Crystals that contain cobalt, calculated Drude plasma energy and net spin moment per atom

The table lists the Drude plasma energy and net spin moment per atom of 7 crystals that contain cobalt, calculated with PBEsol in VASP.

| crystal | structure | Drude plasma energy (eV) | net moment per atom (μB) |
|---|---|---|---|
| CoNiPt2 | I4/mmm | 6.42 | 0.814 |
| CoNi2Cu | R-3m | 6.41 | 0.680 |
| CoNi2Cu | P2/m | 6.03 | 0.673 |
| CoPd | P-6m2 | 5.79 | 1.028 |
| AlCo | NiAs type | 5.42 | 0.280 |
| AlCo2Ir | Immm | 4.37 | 0.838 |
| AlCoRu | half-Heusler | 2.68 | 0.702 |

Of the crystals listed, CoNiPt2 has the highest Drude plasma energy (6.42 eV) and AlCoRu the lowest Drude plasma energy (2.68 eV). The net spin moment per atom varies without clear dependence on the Drude plasma energy in this table. Crystals that contain aluminium, 3 in number, average a Drude plasma energy of 4.16 eV. The rest average 6.16 eV.